### Computed minimum direct gaps of crystals of two elements

For 18 crystals of two elements, the minimum direct gaps were obtained from optB88-vdW calculations carried out in CP2K 2026.2, and the results are compiled below. The crystal structures had been relaxed beforehand with r2SCAN. Unlike the other quantities, the mean atomic mass is fixed by the chemical formula and requires no calculation.

| crystal | structure | mean atomic mass (u) | minimum direct gap (eV) |
|---|---|---|---|
| Sr3P4 | Fdd2 | 55.3 | 1.082 |
| Si15Ge | Amm2 | 30.9 | 0.886 |
| ZnS | R3m | 48.7 | 2.093 |
| Ta2O5 | C2/c | 63.1 | 3.367 |
| Nb2O5 | Pmmn | 38.0 | 2.886 |
| SiGe | C2/m | 50.4 | 0.591 |
| V2O5 | Pmmn | 26.0 | 2.108 |
| SiGe | wurtzite | 50.4 | 0.550 |
| ZrS2 | Pca2_1 | 51.8 | 1.157 |
| GaN | rock salt | 41.9 | 2.800 |
| RhP2 | P2_1/c | 55.0 | 0.868 |
| Ta2O5 | Pmmn | 63.1 | 3.129 |
| ZnTe | R3m | 96.5 | 1.145 |
| Si7Ge3 | I-4m2 | 41.4 | 0.619 |
| SiO2 | P3_221 | 20.0 | 6.152 |
| Cs2O | R-3m | 93.9 | 1.438 |
| SiGe | zinc blende | 50.4 | 1.636 |
| TaN | I4_1md | 97.5 | 0.952 |

The mean atomic masses are not ordered in any evident manner by the minimum direct gaps.